### Maximum atomic spin moment, defect formation energy and density of states near the Fermi level of point defects in crystals that contain palladium: calculated values

The maximum atomic spin moment, defect formation energy and density of states near the Fermi level of 7 point defects in crystals that contain palladium have been calculated with PBEsol, using Quantum ESPRESSO 7.5. The results are collected in the following table.

| crystal | crystal structure | defect | max. spin moment of an atom (μB) | defect formation energy (eV) | DOS within 0.4 eV of the Fermi level (states/eV per atom) |
|---|---|---|---|---|---|
| Ni2Pd | P-3m1 | Pd-on-Ni antisite, cell of 27 atoms | 0.820 | -0.26 | 1.4 |
| FeCoPd | Imm2 | Pd-on-Co antisite, cell of 27 atoms | 2.843 | -0.20 | 1.0 |
| Fe2PdPt | I4/mmm | Pt vacancy, cell of 31 atoms | 2.984 | 2.71 | 0.8 |
| FeNiPd2 | P2/m | Ni-on-Pd antisite (next to 4 Fe, 2 Ni and 6 Pd), cell of 32 atoms | 3.075 | 0.05 | 1.0 |
| FePd3 | Cu3Au type | Fe-on-Pd antisite, cell of 32 atoms | 3.302 | 0.08 | 0.9 |
| LiMnPd2 | Heusler | Li vacancy, cell of 31 atoms | 3.791 | 1.78 | 0.3 |
| MnPd | CsCl type | Pd vacancy, cell of 31 atoms | 3.800 | 1.50 | 0.6 |

- The defect formation energy ranges from -0.26 eV for the Pd-on-Ni antisite in Ni2Pd to 2.71 eV for the Pt vacancy in Fe2PdPt.
- Where the defect formation energy is higher, the density of states near the Fermi level is mostly lower.
- Against the trend, a higher defect formation energy is found for the Pt vacancy in Fe2PdPt than for the Li vacancy in LiMnPd2 (2.71 eV and 1.78 eV), whereas the density of states near the Fermi level of the Pt vacancy in Fe2PdPt is higher: 0.8 states/eV per atom, compared with 0.3 states/eV per atom.

Only neutral defects are treated, and the energies are stated for exchange of atoms with the pure elements.